The following table covers 9 crystals of space group P-62m and gives their densities of states near the Fermi level as calculated with LDA (VWN) in FLEUR. These calculations use structures previously relaxed with PBEsol. The calculations do not produce the mean atomic mass. The formula determines it.

| crystal | DOS within 0.2 eV of the Fermi level (states/eV per atom) | mean atomic mass (u) |
|---|---|---|
| CeCdPd | 2.76 | 119.6 |
| TiWGe | 0.90 | 101.4 |
| TiCoGe | 0.83 | 59.8 |
| YCdPd | 0.74 | 102.6 |
| LaCdPd | 0.68 | 119.2 |
| Ta2VN3 | 0.21 | 75.8 |
| Pt2Si | 0.20 | 139.4 |
| Ta2NbN3 | 0.13 | 82.8 |
| TaN | 0.10 | 97.5 |

Across the table, the mean atomic mass and the density of states near the Fermi level vary without a clear connection. The density of states near the Fermi level ranges from 0.10 states/eV per atom for TaN up to 2.76 states/eV per atom for CeCdPd.